## Computed formation energy and maximum zone-centre phonon frequency without LO shift across crystals that contain gold

For 11 crystals that contain gold, the formation energy and maximum zone-centre phonon frequency without LO shift were calculated with PBE using the unnamed code, and the results are given below. The mean atomic mass requires no calculation beyond the formula itself.

| crystal | structure | formation energy (eV/atom) | mean atomic mass (u) | max. phonon at Γ, no LO shift (cm⁻¹) |
|---|---|---|---|---|
| RbAu | CsCl type | -0.27 | 141.2 | 60.44 |
| In4Au6SnBi | C2/m | -0.08 | 164.1 | 138.49 |
| NiAgAu2 | F-43m | 0.13 | 140.1 | 160.14 |
| NiCu3Au2Sn2 | Pm | -0.03 | 110.1 | 184.80 |
| NaAu | Fd-3m | -0.29 | 110.0 | 192.36 |
| Au2PbSb2 | Cmcm | 0.16 | 168.9 | 207.95 |
| Sc2Nb2AgAu | Cm | -0.11 | 96.8 | 267.49 |
| ScGaAu2Se4 | P-3m1 | -0.66 | 103.1 | 286.59 |
| InAuS3 | C2/c | -0.22 | 81.6 | 322.42 |
| LiZrNbAu | Pmm2 | -0.04 | 97.0 | 462.67 |
| CoAuSe2C2 | Pc | 0.75 | 73.0 | 596.65 |

The highest maximum zone-centre phonon frequency without LO shift in the table belongs to CoAuSe2C2 (596.65 cm⁻¹), the lowest to RbAu (60.44 cm⁻¹). Most crystals with a higher mean atomic mass show a lower maximum zone-centre phonon frequency without LO shift, although the pattern is not strict. Compare Au2PbSb2 and NiAgAu2: the mean atomic mass is 168.9 u for Au2PbSb2 and 140.1 u for NiAgAu2, yet the maximum zone-centre phonon frequency without LO shift of Au2PbSb2, 207.95 cm⁻¹, is higher than that of NiAgAu2, 160.14 cm⁻¹.